### Calculated minimum direct gap and mean nearest-neighbour distance for films with (010) faces

The table below lists minimum direct gap and mean nearest-neighbour distance for 13 films with (010) faces. All values were calculated with r2SCAN in the unnamed plane-wave code.

\begin{tabular}{lrrrr}
\hline
crystal & crystal structure & film & minimum direct gap (eV) & mean nearest-neighbour distance (Å) \\
\hline
TaGaO4(010) & P2/c & 11.2 Å & 3.712 & 1.895 \\
La3LuO6(010) & Cm & 7.7 Å & 3.235 & 2.237 \\
Mg2SnS3(010) & Immm & 5.5 Å & 2.799 & 2.527 \\
Mg2CdSe3(010) & Cc & 19.0 Å & 2.613 & 2.562 \\
Nb2O5(010) & Pmmn & 19.3 Å & 2.263 & 1.857 \\
SrSnS2(010) & P2\_1/c & 11.7 Å & 2.076 & 2.680 \\
K4HfCS6(010) & Imm2 & 17.0 Å & 2.013 & 2.377 \\
TiGeO4(010) & Cmmm & 12.9 Å & 1.797 & 1.859 \\
Ag2S3(010) & Fdd2 & 12.3 Å & 1.780 & 2.229 \\
SrZnO2(010) & Pnma & 5.0 Å & 1.514 & 2.001 \\
In5Sb2AsP2(010) & Cm & 8.7 Å & 1.278 & 2.606 \\
TlAgTe(010) & Pnma & 9.7 Å & 1.274 & 2.895 \\
Cd2Ag3BiO6(010) & C2/m & 10.1 Å & 0.212 & 2.104 \\
\hline
\end{tabular}

The mean nearest-neighbour distance ranges from 1.857 Å for Nb2O5(010) to 2.895 Å for TlAgTe(010). The minimum direct gap does not follow the mean nearest-neighbour distance in any clear way in this set. A similar mean nearest-neighbour distance does not mean a similar minimum direct gap. La3LuO6(010) and Ag2S3(010) show 2.237 Å and 2.229 Å, but 3.235 eV and 1.780 eV.